We computed the formation energy and lattice parameter a of 7 crystals of space group P312 with LDA in the unnamed code. The values are listed below.

| crystal | formation energy (eV/atom) | a (Å) |
|---|---|---|
| Al10WMo | -0.2106 | 4.8411 |
| TaAl10W | -0.1784 | 4.8762 |
| NbAl10W | -0.2012 | 4.8779 |
| SrNbPS6 | -0.9090 | 6.1277 |
| SrNbAsS6 | -0.8333 | 6.2789 |
| SrNbSbS6 | -0.9130 | 6.4066 |
| SrNbBiS6 | -0.8398 | 6.8877 |

The lattice parameter a is largest for SrNbBiS6 (6.8877 Å) and smallest for Al10WMo (4.8411 Å). Looking down the table, one sees that the lattice parameter a mostly runs opposite to the formation energy: crystals with a higher formation energy usually have a smaller lattice parameter a. A comparison of TaAl10W with Al10WMo runs against this tendency: TaAl10W has a higher formation energy (-0.1784 eV/atom against -0.2106 eV/atom), and yet its lattice parameter a, 4.8762 Å, is larger than the 4.8411 Å of Al10WMo. Consider SrNbPS6 6.1277 Å, SrNbAsS6 6.2789 Å, SrNbSbS6 6.4066 Å, SrNbBiS6 6.8877 Å. Here one element is exchanged for the one below it in the same group, and each exchange raises the lattice parameter a. These calculations say nothing about whether each crystal can be made. Some of them exist only on paper so far.